Computed lattice parameter a and formation energy for crystals of space group P312

We calculated the lattice parameter a and formation energy of 7 crystals of space group P312. The calculations used SevenNet-0 and were run in SevenNet 0.13.0. The mean atomic mass comes from the formula, not from the calculations.

| crystal | a (Å) | formation energy (eV/atom) | mean atomic mass (u) |
|---|---|---|---|
| SrGeTeSe6 | 6.774 | −0.40 | 84.63 |
| TiSnO4 | 5.949 | −2.20 | 38.43 |
| TiGeO4 | 5.682 | −2.35 | 30.75 |
| InAg5AsO6 | 5.671 | −0.67 | 63.47 |
| KAuSeO6 | 5.216 | −0.56 | 45.67 |
| SrGeTeO6 | 5.150 | −1.86 | 42.65 |
| V6CN2 | 4.950 | −0.85 | 38.41 |

Crystals with a higher formation energy mostly have a higher mean atomic mass as well. KAuSeO6 and InAg5AsO6 break the tendency. With −0.56 eV/atom, KAuSeO6 has a higher formation energy than InAg5AsO6, which has −0.67 eV/atom. Yet the mean atomic mass of KAuSeO6, 45.67 u, is lower than that of InAg5AsO6, 63.47 u. SrGeTeSe6 has the highest formation energy in the table, −0.40 eV/atom. TiGeO4 has the lowest, −2.35 eV/atom.

Whether every crystal in this list can be made is not shown by these calculations. Some are known only on paper.